Computed density of states near the Fermi level and Fermi velocity for a set of crystals that contain zirconium

The following table lists 7 crystals that contain zirconium together with their density of states near the Fermi level and Fermi velocity, values that were obtained from rev-vdW-DF2 calculations carried out in CP2K 2026.2. Structural relaxation had been performed earlier with PBEsol, and the resulting crystal structures were used as they were.

\begin{tabular}{lrr}
\hline
crystal & DOS within 0.2 eV of the Fermi level (states/eV per atom) & mean Fermi velocity (×10⁵ m/s) \\
\hline
ZrHfN2 (P4/mmm) & 0.3 & 10.552 \\
ZrHfCN (R3m) & 0.2 & 8.594 \\
ZrNbCN (R3m) & 0.3 & 6.830 \\
ZrTaZnPt (P4mm) & 0.9 & 3.848 \\
ZrTaZnIr (P4mm) & 0.8 & 3.533 \\
ZrTaZnPd (P4mm) & 1.0 & 3.471 \\
ZrWC (P3m1) & 0.5 & 2.161 \\
\hline
\end{tabular}

Within this set, ZrTaZnPd has the highest density of states near the Fermi level, at 1.0 states/eV per atom, whereas ZrHfCN has the lowest density of states near the Fermi level, at 0.2 states/eV per atom. Broadly speaking, the Fermi velocity falls as the density of states near the Fermi level rises in this set, so that crystals with a higher density of states near the Fermi level mostly show a lower Fermi velocity. The comparison between ZrTaZnPt and ZrWC does not fit this picture. The density of states near the Fermi level of ZrTaZnPt is 0.9 states/eV per atom, higher than the 0.5 states/eV per atom of ZrWC, but the Fermi velocity of ZrTaZnPt is higher, at 3.848 ×10⁵ m/s compared with 2.161 ×10⁵ m/s. Averaging the density of states near the Fermi level separately gives 0.9 states/eV per atom for the 3 crystals that contain tantalum and 0.3 states/eV per atom for the rest of the table.